**Debye temperature and density in crystals of space group Pmm2 that contain platinum, computed values**

We ran SevenNet-0 calculations in SevenNet 0.13.0 for 16 crystals of space group Pmm2 that contain platinum. The table shows the resulting Debye temperature and density. Note the difference: the mean atomic mass is not computed. It is fixed by the formula.

```
crystal      mean atomic mass (u)  elastic Debye temperature (K)  density (g/cm³)
PdPtTeSe                      127                         133.93            8.628
Fe2Co2Ni3Pt                    75                         317.03           10.687
Fe3Co4Pd4Pt                    85                         303.24           10.712
NiCu5AgPt                      85                         281.87           10.911
MnNi2Pt                        92                         252.60           12.133
MnCoNiPt                       92                         323.33           12.462
FeNi2Pt                        92                         290.94           12.479
CoNi2Pt                        93                         342.62           12.684
AgPtMo2                       124                         227.16           12.977
PtRhMo2                       122                         280.33           13.371
MnFe2Ni2Pt3                   109                         250.99           13.612
Fe2CoNi2Pt3                   109                         269.70           14.080
CoCuAuPt                      129                         213.18           14.847
MnFeCo2Pt4                    126                         240.56           15.139
AgAuPt2                       174                         179.61           17.299
PtIrWMo                       167                         268.03           17.991
```

As a rule, a higher mean atomic mass comes with a lower Debye temperature. There may be exceptions. The trend is not strict. For CoNi2Pt the mean atomic mass is 93 u, for NiCu5AgPt it is 85 u. So CoNi2Pt has the higher mean atomic mass. But the Debye temperature of CoNi2Pt (342.62 K) is higher than that of NiCu5AgPt (281.87 K). The Debye temperature is highest for CoNi2Pt (342.62 K) and lowest for PdPtTeSe (133.93 K).